**Calculated effective electron mass and effective hole mass for crystals of space group C2/m**

Calculated values of effective electron mass and effective hole mass are given for 8 crystals of space group C2/m. The calculations used r2SCAN+D3(BJ) in GPAW 26.7.0. Unlike the other columns, the mean atomic mass comes from the formula alone.

```
crystal     mean atomic mass (u)  electron mass (mₑ)  hole mass (mₑ)
BiI                          168                 0.2             0.5
NbSeSBr2                      73                 1.3             1.8
GeP                           52                 0.4             0.3
ZrHfMo4O16                    41                 1.0             2.2
GeSn2Se6                      87                 0.3             0.4
As2Te3                       107                 0.1             0.2
Hf4TiSe10                    103                 0.6             0.2
AsPTe3                        98                 0.1             0.1
```

- As a tendency, a larger effective hole mass goes with a larger effective electron mass.
- Compare BiI with Hf4TiSe10: the effective hole mass is 0.5 mₑ against 0.2 mₑ, so larger for BiI, while the effective electron mass of BiI is smaller, 0.2 mₑ against 0.6 mₑ.
- Averaged over the 3 crystals that contain selenium, the effective electron mass is 0.7 mₑ. The remaining crystals average 0.4 mₑ.